The table lists minimum optical phonon frequency, longitudinal speed of sound, shear modulus and Poisson's ratio for 12 crystals that contain nickel, calculated with PET-OMat-S in UPET.

| crystal | min. optical phonon at Γ (cm⁻¹) | longitudinal speed of sound (km/s) | shear modulus (GPa) | Poisson's ratio |
|---|---|---|---|---|
| NiIrRu2 (P-6m2) | 122.5 | 5.6 | 128.50 | 0.298 |
| MnFe2Ni5Pd4 (Pmmm) | 85.6 | 5.3 | 74.28 | 0.306 |
| Fe5CoNi4 (C2/m) | 99.7 | 5.5 | 72.32 | 0.306 |
| Al6Co3Ni2Ag (P-3m1) | 76.4 | 6.0 | 55.74 | 0.331 |
| CoNi4Si10 (C2/m) | 108.9 | 6.5 | 45.07 | 0.358 |
| TaAlNiRu (P4mm) | 131.9 | 5.0 | 59.19 | 0.360 |
| NiAg3 (Cmmm) | 41.4 | 3.9 | 32.96 | 0.361 |
| In4Ni5Sn (Cm) | 50.1 | 3.8 | 25.77 | 0.363 |
| InNi3 (Pmmm) | 129.5 | 4.8 | 44.96 | 0.364 |
| NiAgAu4Sn6 (P3m1) | 28.9 | 3.1 | 20.06 | 0.369 |
| Ni4Si3Ge (R3) | 105.3 | 5.5 | 34.97 | 0.400 |
| NiAu7 (Fm-3m) | 32.7 | 3.0 | 14.70 | 0.450 |

CoNi4Si10 has the highest longitudinal speed of sound in the table, 6.5 km/s. The lowest longitudinal speed of sound, 3.0 km/s, belongs to NiAu7. Where the longitudinal speed of sound is higher, the shear modulus is mostly higher as well. The trend does not hold for CoNi4Si10 and MnFe2Ni5Pd4. With 6.5 km/s against 5.3 km/s, the longitudinal speed of sound of CoNi4Si10 is higher, while its shear modulus, 45.07 GPa against 74.28 GPa, is lower.